## Calculated maximum gap near the Fermi level, maximum shift of a host atom and outward shift of the neighbours for cadmium vacancies

For 8 cadmium vacancies, the maximum gap near the Fermi level, maximum shift of a host atom and outward shift of the neighbours given here come from r2SCAN calculations run in the unnamed code.

| crystal | crystal structure | defect | max. gap near the Fermi level (eV) | max. shift of a host atom (Å) | mean outward shift of neighbours (Å) |
|---|---|---|---|---|---|
| MgZn3Cd2O6 | Cm | Cd vacancy (site 1 of 2), cell of 35 atoms | 1.00 | 0.168 | 0.048 |
| HgCdTe2 | P3m1 | Cd vacancy, cell of 35 atoms | 0.33 | 0.280 | -0.247 |
| Cd2GeSnO6 | R3 | Cd vacancy (site 2 of 2), cell of 39 atoms | 1.63 | 0.150 | 0.115 |
| Cd2TeSe | P-4m2 | Cd vacancy, cell of 31 atoms | 1.04 | 0.325 | -0.206 |
| Zn2CdSe3 | P3m1 | Cd vacancy (site 1 of 2), cell of 47 atoms | 1.38 | 0.249 | -0.235 |
| ZnCdTe2 | P-4m2 | Cd vacancy, cell of 31 atoms | 1.42 | 0.244 | -0.235 |
| CdPtF6 | R-3 | Cd vacancy, cell of 31 atoms | 2.20 | 0.096 | 0.086 |
| ZnCd3Te2S2 | Cmm2 | Cd vacancy (site 1 of 2), cell of 31 atoms | 0.75 | 0.727 | -0.307 |

Where the maximum shift of a host atom is larger, the maximum gap near the Fermi level is mostly smaller. The Cd vacancy in Zn2CdSe3 and the Cd vacancy in MgZn3Cd2O6 go against this tendency: the Cd vacancy in Zn2CdSe3 has the larger maximum shift of a host atom (0.249 Å against 0.168 Å), yet its maximum gap near the Fermi level is larger (1.38 eV against 1.00 eV). The 4 crystals that contain tellurium have a mean maximum gap near the Fermi level of 0.89 eV, the others one of 1.55 eV.